Here we look at 10 crystals that contain aluminium. Their longitudinal speed of sound, mean nearest-neighbour distance, bulk modulus and elastic constant C11 were calculated with rev-vdW-DF2, using CP2K, and are collected in the table.

| crystal | longitudinal speed of sound (km/s) | mean nearest-neighbour distance (Å) | bulk modulus (GPa) | C11 (GPa) |
|---|---|---|---|---|
| AlN (rock salt) | 11.592 | 2.03 | 248 | 423 |
| TiAlC2 (P4/mmm) | 9.420 | 2.15 | 217 | 381 |
| YAlN2 (R-3m) | 7.660 | 2.22 | 186 | 328 |
| Al3Rh (Cu3Au type) | 6.056 | 2.74 | 136 | 201 |
| Al2Cu (antifluorite) | 6.415 | 2.50 | 94 | 154 |
| YAl2 (cubic Laves) | 6.397 | 2.94 | 80 | 173 |
| CaAl2 (cubic Laves) | 6.618 | 2.99 | 52 | 106 |
| MgAl (R-3m) | 6.081 | 3.00 | 47 | 71 |
| BaAl2 (cubic Laves) | 4.519 | 3.19 | 43 | 82 |
| BaAl2Te4 (I422) | 3.221 | 2.79 | 26 | 39 |

- As a rule, the elastic constant C11 and the bulk modulus rise together here, although the rule need not hold for every pair.
- Not every pair follows this. Although YAl2 has a higher elastic constant C11 than Al2Cu (173 GPa against 154 GPa), its bulk modulus is lower (80 GPa against 94 GPa).
- Of the crystals in the table, AlN has the highest bulk modulus, 248 GPa, and BaAl2Te4 the lowest, 26 GPa.